Mean nearest-neighbour distance and net spin moment per atom of crystals of three elements

The table below lists the mean nearest-neighbour distance and net spin moment per atom of 8 crystals of three elements, as calculated with PBEsol in VASP.

```
crystal   structure  mean nearest-neighbour distance (Å)  net moment per atom (μB)
Mn3GaCo4     P4/mmm                                2.422                      1.50
TiV3O8         Immm                                1.908                      0.25
Mg2Re2O7      Fd-3m                                1.997                      0.27
KPrH2         P-3m1                                2.542                      0.65
SrEuSi4       I-4m2                                2.579                      1.14
CoNi3Pd4       R-3m                                2.591                      0.69
Cs2CuO2      I4/mmm                                2.236                      0.20
NbV3O8         P2/m                                1.910                      0.33
```

On the whole, the crystals with the larger mean nearest-neighbour distance are also those with the larger net spin moment per atom. Not every pair follows this pattern. For CoNi3Pd4 the mean nearest-neighbour distance is 2.591 Å and for Mn3GaCo4 it is 2.422 Å, so CoNi3Pd4 has the larger mean nearest-neighbour distance, yet the net spin moment per atom of CoNi3Pd4, 0.69 μB, is smaller than the 1.50 μB of Mn3GaCo4. The mean nearest-neighbour distance is largest for CoNi3Pd4, at 2.591 Å, and smallest for TiV3O8, at 1.908 Å.